### Calculated density of states near the Fermi level, mean nearest-neighbour distance and density for crystals of space group F-43m

This table holds density of states near the Fermi level, mean nearest-neighbour distance and density for 12 crystals of space group F-43m. The values come from PBEsol calculations run in VASP.

```
crystal	DOS within 0.2 eV of the Fermi level (states/eV per atom)	mean nearest-neighbour distance (Å)	density (g/cm³)
HfNi5	1.098	2.448	11.01
LuNi4Sn	0.845	2.574	10.72
CaMg4Sc	0.832	3.143	2.01
AgPtRhBi	0.789	2.824	14.73
ZrZnNi4	0.613	2.489	8.71
SrZrPt4	0.481	2.835	14.61
ZrHfW4	0.430	2.828	15.43
Mg2CuSn	0.426	2.909	5.06
AlNiAg2	0.409	2.658	8.66
Li2GaPd	0.359	2.603	5.81
CuAgAuSn	0.227	2.810	11.84
BaAlAuH6	0.130	1.966	5.42
```

The density of states near the Fermi level ranges from 0.130 states/eV per atom for BaAlAuH6 up to 1.098 states/eV per atom for HfNi5. For these crystals, the density of states near the Fermi level and the density show no evident connection. The 4 crystals that contain nickel have a mean density of states near the Fermi level of 0.741 states/eV per atom. The others average 0.459 states/eV per atom. ZrHfW4 and Mg2CuSn have nearly the same density of states near the Fermi level (0.430 states/eV per atom and 0.426 states/eV per atom) but clearly different densities: 15.43 g/cm³ and 5.06 g/cm³.

Whether all of these crystals can be made is not something these calculations tell us, and some are known only on paper.